### Table of outward shift of the neighbours, maximum shift of a host atom and defect formation energy for titanium vacancies

This table contains 9 titanium vacancies. Their outward shift of the neighbours, maximum shift of a host atom and defect formation energy were not taken from experiment but calculated with PET-OMAD-S in UPET.

| crystal | crystal structure | defect | mean outward shift of neighbours (Å) | max. shift of a host atom (Å) | defect formation energy (eV) |
|---|---|---|---|---|---|
| TiSi | Cmmm | Ti vacancy, cell of 31 atoms | −0.07 | 0.19 | 1.20 |
| TiSiGe | Fdd2 | Ti vacancy, cell of 35 atoms | −0.04 | 0.14 | 3.60 |
| TiCo2NiSi5 | Imm2 | Ti vacancy, cell of 35 atoms | −0.04 | 0.15 | 2.74 |
| TiAl2Cu | P4/mmm | Ti vacancy, cell of 31 atoms | −0.02 | 0.06 | 2.08 |
| TiNbRu2 | Heusler | Ti vacancy, cell of 31 atoms | 0.02 | 0.06 | 1.81 |
| Ti5CN4 | C2/m | Ti vacancy (next to 2 C and 4 N), cell of 29 atoms | 0.05 | 0.10 | 4.88 |
| TiN | I4/mmm | Ti vacancy, +3% biaxial strain in the (001) plane, cell of 31 atoms | 0.06 | 0.09 | 3.85 |
| Ti3NbC2 | Imm2 | Ti vacancy (site 3 of 3), cell of 23 atoms | 0.07 | 0.08 | 4.68 |
| TiMoN2 | Pmm2 | Ti vacancy, cell of 31 atoms | 0.09 | 0.13 | 4.23 |

The outward shift of the neighbours ranges from −0.07 Å for the Ti vacancy in TiSi to 0.09 Å for the Ti vacancy in TiMoN2. In general, a larger outward shift of the neighbours goes with a higher defect formation energy in this table, although the relation does not hold for every pair. One deviation is found for the Ti vacancy in TiNbRu2 and the Ti vacancy in TiSiGe. The outward shift of the neighbours is 0.02 Å for the Ti vacancy in TiNbRu2 and −0.04 Å for the Ti vacancy in TiSiGe, while the defect formation energy is 1.81 eV and 3.60 eV, so the defect formation energy of the Ti vacancy in TiNbRu2 is lower despite its larger outward shift of the neighbours. The defect energies are calculated for neutral defects, with atoms exchanged with the pure elements.